**Worked example with crystals that contain sodium and their elastic constant C12, density and elastic constant C33**

For this exercise we took 9 crystals that contain sodium and calculated their elastic constant C12, density and elastic constant C33 with WC, using SIESTA. The results are in the table.

<table>
<tr><th>crystal</th><th>structure</th><th>C12 (GPa)</th><th>density (g/cm³)</th><th>C33 (GPa)</th></tr>
<tr><td>KNaHI</td><td>P4mm</td><td>6.18</td><td>2.511</td><td>26.2</td></tr>
<tr><td>NaSbSe2</td><td>R-3m</td><td>23.14</td><td>4.862</td><td>50.3</td></tr>
<tr><td>Na7AgO4</td><td>R-3m</td><td>32.31</td><td>2.293</td><td>50.3</td></tr>
<tr><td>NaGe2</td><td>CdI2 type</td><td>25.29</td><td>3.920</td><td>34.4</td></tr>
<tr><td>NaAuCl2</td><td>P4/mmm</td><td>54.53</td><td>5.800</td><td>83.2</td></tr>
<tr><td>NaYS2</td><td>R-3m</td><td>28.56</td><td>3.279</td><td>67.9</td></tr>
<tr><td>Na4HgSb2</td><td>R-3m</td><td>9.61</td><td>3.849</td><td>46.2</td></tr>
<tr><td>NaLiCu2Se2</td><td>P4mm</td><td>10.04</td><td>4.958</td><td>49.3</td></tr>
<tr><td>Na4HgAs2</td><td>R-3m</td><td>10.14</td><td>3.766</td><td>61.6</td></tr>
</table>

The elastic constant C12 was highest for NaAuCl2 at 54.53 GPa and lowest for KNaHI at 6.18 GPa. The elastic constant C12 and the elastic constant C33 tended to move together. Crystals whose elastic constant C12 was higher mostly had an elastic constant C33 that was higher. The trend breaks for NaGe2 and NaLiCu2Se2. Although the elastic constant C12 of NaGe2 is higher (25.29 GPa, compared with 10.04 GPa for NaLiCu2Se2), the elastic constant C33 of NaGe2 is lower (34.4 GPa, compared with 49.3 GPa).